For 7 crystals of space group P4/mmm, the densities of states near the Fermi level given here were computed at the rSCAN level using Quantum ESPRESSO 7.5. The crystal structures used here had previously been relaxed with PBEsol. Unlike the other columns, the mean atomic mass is obtained from the formula rather than from the calculations.

\begin{tabular}{lrr}
\hline
crystal & mean atomic mass (u) & DOS within 0.2 eV of the Fermi level (states/eV per atom) \\
\hline
Al3Cu & 36.1 & 0.278 \\
Y2PCl3 & 52.5 & 0.171 \\
SrCaPI & 71.4 & 0.073 \\
Fe6NiPt & 73.6 & 0.598 \\
TaNbCo6 & 78.4 & 0.827 \\
NiPtMo6 & 103.7 & 0.766 \\
Ta3Ru2 & 149.0 & 0.941 \\
\hline
\end{tabular}

The densities of states near the Fermi level range from 0.073 states/eV per atom for SrCaPI to 0.941 states/eV per atom for Ta3Ru2. There is a general tendency for the mean atomic mass to increase along with the density of states near the Fermi level, with some departures from it. The trend does not hold for Al3Cu and SrCaPI. Although the density of states near the Fermi level of Al3Cu is higher (0.278 states/eV per atom compared with 0.073 states/eV per atom), its mean atomic mass of 36.1 u is lower than the 71.4 u of SrCaPI.